The table lists the density and band gap of 12 crystals of four elements. All values were calculated with r2SCAN in the unnamed code.

| crystal | structure | density (g/cm³) | band gap (eV) |
|---|---|---|---|
| HfTi2NbN4 | P4/mmm | 8.412 | 0.00 |
| HfTi3Nb2N6 | P3m1 | 7.970 | 0.00 |
| Al2W2SO7 | Imm2 | 6.990 | 0.00 |
| KNaTa2O6 | P4/mmm | 6.916 | 2.71 |
| SnPbSeS | P4/mmm | 6.688 | 0.00 |
| Ti2CoNiSi2 | P2_1/m | 5.793 | 0.00 |
| HfTiV2Si8 | Cm | 5.446 | 0.00 |
| FeNiRu2Si8 | R3m | 5.429 | 0.00 |
| MgSnPbBr6 | P312 | 4.774 | 2.24 |
| SiSnN2O | Cc | 4.259 | 2.83 |
| Al4SbAs2P | P-42m | 3.582 | 0.98 |
| SrAlGaS4 | P4/nbm | 3.115 | 3.11 |

As a rule, the density is lower in the crystals whose band gap is larger. The rule is not strict. The trend has exceptions. One is KNaTa2O6. Its band gap is 2.71 eV, above the 0.00 eV of FeNiRu2Si8. But its density, 6.916 g/cm³, is higher than the 5.429 g/cm³ of FeNiRu2Si8.

Split the table in two. The 3 crystals that contain hafnium have a mean density of 7.276 g/cm³. The rest have 5.283 g/cm³. Of all the crystals, HfTi2NbN4 has the highest density. It is 8.412 g/cm³. At the other end stands SrAlGaS4, with 3.115 g/cm³.